### Computed volume per atom and density across a set of crystals that contain selenium

This table reports the volume per atom and density of 10 crystals that contain selenium, calculated with PBE using VASP 6.6.1. The column of mean atomic masses is derived from the formulas rather than computed.

| crystal | volume per atom (Å³) | density (g/cm³) | mean atomic mass (u) |
|---|---|---|---|
| PbSe (NiAs type) | 30.2 | 7.87 | 143.1 |
| PbSe (P4/nmm) | 30.2 | 7.86 | 143.1 |
| Nb2PdSe5 (P4/mmm) | 18.5 | 7.70 | 85.9 |
| GeSb4Se (P4/mmm) | 29.2 | 6.06 | 106.4 |
| GeSe2 (fluorite) | 24.4 | 5.23 | 76.9 |
| Sn3Se2 (Pm-3m) | 33.8 | 5.05 | 102.8 |
| Be3CdSe4 (P-4m2) | 20.1 | 4.71 | 56.9 |
| ZnBe5Se6 (P31m) | 18.3 | 4.41 | 48.7 |
| Si3Se2 (P-3m1) | 22.8 | 3.53 | 48.4 |
| Li3HSe (Pm-3m) | 12.2 | 2.73 | 20.2 |

- Of all entries, Li3HSe has the lowest density at 2.73 g/cm³, whereas PbSe (NiAs type) reaches 7.87 g/cm³, the highest density listed.
- In most cases, a higher density goes together with a higher mean atomic mass.
- An exception is Nb2PdSe5: its density (7.70 g/cm³) is higher than that of GeSb4Se (6.06 g/cm³), yet its mean atomic mass, 85.9 u, is lower than that of GeSb4Se (106.4 u).
- Despite its heavier atoms, GeSb4Se is less dense than Nb2PdSe5. The reason is the larger room each atom of GeSb4Se occupies, 29.2 Å³ compared with 18.5 Å³, since density is mean atomic mass over volume per atom.

Compared with measurement, PBE usually overestimates volumes slightly and so underestimates densities slightly.